This screening covers 8 scandium-doped crystals. For each crystal, the change in volume per atom, distance to the site's neighbours and gap between filled and empty levels were computed at the PBE level using GPAW 26.7.0.

| crystal | crystal structure | defect | change in volume (%) | mean distance to neighbours (Å) | gap between filled and empty levels (eV) |
|---|---|---|---|---|---|
| InAlN2 | P3m1 | Sc-doped, cell of 36 atoms | -0.614 | 2.0734 | 1.24 |
| Al2O3 | R-3c | Sc-doped, cell of 40 atoms | 2.132 | 2.0737 | 5.56 |
| TiSi5C6 | P3m1 | Sc-doped, cell of 48 atoms | 0.923 | 2.1285 | 0.00 |
| Ti2Si3C5 | P3m1 | Sc-doped, cell of 30 atoms | 1.345 | 2.1623 | 0.00 |
| Y2O3 | Ia-3 | Sc-doped, cell of 40 atoms | -1.276 | 2.1794 | 4.13 |
| CaF2 | I4/mmm | Sc-doped, +1% biaxial strain in the (001) plane, cell of 24 atoms | -1.082 | 2.3463 | 0.03 |
| LaYO3 | P-3m1 | Sc-doped, cell of 30 atoms | -1.300 | 2.5170 | 3.81 |
| Ti2Pt2SiGe | R3m | Sc-doped, −0.8% biaxial strain in the (0001) plane, cell of 24 atoms | 1.039 | 2.8498 | 0.00 |

Averaged over the 3 crystals that contain oxygen, the gap between filled and empty levels is 4.50 eV. Averaged over the rest, it is 0.25 eV. Gap between filled and empty levels and change in volume per atom show no clear relation in this table.